## Computed density of states near the Fermi level and Fermi velocity for elemental crystals

The following table contains calculated density of states near the Fermi level and Fermi velocity for 12 elemental crystals. The calculations were done with PW91 in PySCF 2.15.1. I took the geometries from a prior relaxation with PBEsol.

| crystal | DOS within 0.2 eV of the Fermi level (states/eV per atom) | mean Fermi velocity (×10⁵ m/s) |
|---|---|---|
| Bi (Pm-3m) | 0.533 | 17.6 |
| Al (hcp) | 0.405 | 15.2 |
| Au (bcc) | 0.271 | 14.6 |
| Pb (fcc) | 0.486 | 14.6 |
| Ag (fcc) | 0.258 | 14.5 |
| Au (fcc) | 0.276 | 13.9 |
| In (P6/mmm) | 0.566 | 13.2 |
| W (bcc) | 0.453 | 8.3 |
| Mo (bcc) | 0.614 | 8.2 |
| Hf (fcc) | 1.304 | 4.9 |
| Fe (bcc) | 0.912 | 4.2 |
| Pd (fcc) | 2.006 | 3.1 |

The density of states near the Fermi level and the Fermi velocity mostly move in opposite directions in this table: a higher density of states near the Fermi level usually goes with a lower Fermi velocity. This does not hold for Bi and Ag. Although the density of states near the Fermi level of Bi is higher (0.533 states/eV per atom compared with 0.258 states/eV per atom), its Fermi velocity of 17.6 ×10⁵ m/s is higher than the 14.5 ×10⁵ m/s of Ag. Pd has the highest density of states near the Fermi level in the table, at 2.006 states/eV per atom, while the lowest density of states near the Fermi level, 0.258 states/eV per atom, belongs to Ag.